**Table of band gaps for crystals that contain magnesium**

The table lists band gaps for 11 crystals that contain magnesium, calculated at the LDA level with VASP. The crystal structures were relaxed beforehand with PBE. Unlike the other columns, the mean atomic mass follows directly from the formula.

```
crystal,structure,band gap (eV),mean atomic mass (u)
Y4MgScFe2,R-3m,0.0,67.1
MgOsP2,R3m,0.0,69.1
MgMn6Sn6,P6/mmm,0.0,82.0
SrCa2MgSi2,Pmc2_1,0.2,41.4
MgZn3CdO5,R3m,0.4,41.3
Mg2AsI,R3m,0.5,62.6
MgSn2O3,P2_1/m,1.1,51.6
Mg3Zn3Al3GaO12,Cm,2.4,27.8
Mg6Al3GaO12,Cm,3.2,22.2
MgSiO3,C2/c,4.3,20.1
Mg2SiO4,spinel,4.7,20.1
```

The 6 crystals that contain oxygen have a mean band gap of 2.7 eV, the others one of 0.1 eV. In general, the band gap is smaller where the mean atomic mass is higher. The tendency does not hold for Mg2AsI and SrCa2MgSi2. With a higher mean atomic mass (62.6 u against 41.4 u), Mg2AsI still has a larger band gap (0.5 eV against 0.2 eV).